Calculated maximum atomic spin moment, distance to the site's neighbours and gap between filled and empty levels of 10 point defects in crystals that contain silicon (r2SCAN, the unnamed code).

\begin{tabular}{lrrrrr}
\hline
crystal & crystal structure & defect & max. spin moment of an atom (μB) & mean distance to neighbours (Å) & gap between filled and empty levels (eV) \\
\hline
SiO2 & P3\_221 & H-doped, cell of 27 atoms & 0.10 & 1.9599 & 2.4 \\
HfSiO4 & I4\_1/amd & 12.5\% V & 0.97 & 2.1128 & 1.4 \\
ZnSiO3 & Imm2 & 5.56\% N & 0.53 & 1.8072 & 1.3 \\
SnSiO4 & C222\_1 & Bi-doped, cell of 24 atoms & 0.25 & 2.1085 & 0.8 \\
Y2Si2O7 & C2/m & V-doped, cell of 33 atoms & 0.78 & 1.7794 & 0.8 \\
BaSi2 & Pnma & F-doped, cell of 24 atoms & 0.17 & 2.5803 & 0.1 \\
ZnAg2SiTe4 & I-4 & 12.5\% Sb & 0.12 & 2.8647 & 0.1 \\
SiC & wurtzite & Cu-doped, cell of 72 atoms & 0.62 & 2.0039 & 0.0 \\
CoSi & P2\_13 & 25\% Be & 0.65 & 2.4858 & 0.0 \\
SiGe & zinc blende & Re-doped, cell of 54 atoms & 0.66 & 2.4154 & 0.0 \\
\hline
\end{tabular}

At 0.97 μB, the maximum atomic spin moment of HfSiO4 with 12.5% V is the largest maximum atomic spin moment in the table. At 0.10 μB, that of H-doped SiO2 is the smallest maximum atomic spin moment. Here the maximum atomic spin moment says little about the distance to the site's neighbours.